Values of static permittivity, volume per atom and electronic permittivity were computed with PBE in VASP for 7 crystals that contain aluminium. They are listed below.

```
crystal   structure  static relative permittivity  volume per atom (Å³)  electronic relative permittivity
Al2BN3       Cmc2_1                           9.5                  8.88                               4.7
ScAlN2        P-4m2                          11.3                 12.59                               5.9
YAl2InN4      P-42m                          11.4                 13.63                               6.3
Al2InP3        Pmm2                          11.6                 22.53                               9.0
AlGa3P4       P-43m                          12.2                 20.85                              10.0
ScAlMgO4        R3m                          13.5                 11.05                               3.7
Al2B3Sb5         C2                          14.3                 22.63                              13.8
```

A larger volume per atom usually goes together with a higher electronic permittivity in this table. Al2InP3 has a larger volume per atom than AlGa3P4 (22.53 Å³ against 20.85 Å³), but its electronic permittivity is lower (9.0 against 10.0). For the 3 crystals that contain nitrogen, the mean volume per atom is 11.70 Å³. The rest have a mean of 19.27 Å³. The largest volume per atom in the table is that of Al2B3Sb5, 22.63 Å³, and the smallest is that of Al2BN3, 8.88 Å³. Al2InP3 and Al2B3Sb5 have nearly the same volume per atom (22.53 Å³ and 22.63 Å³) but clearly different electronic permittivities (9.0 and 13.8).

It is known that PBE slightly overestimates volumes compared with measurements. The densities are therefore slightly too low.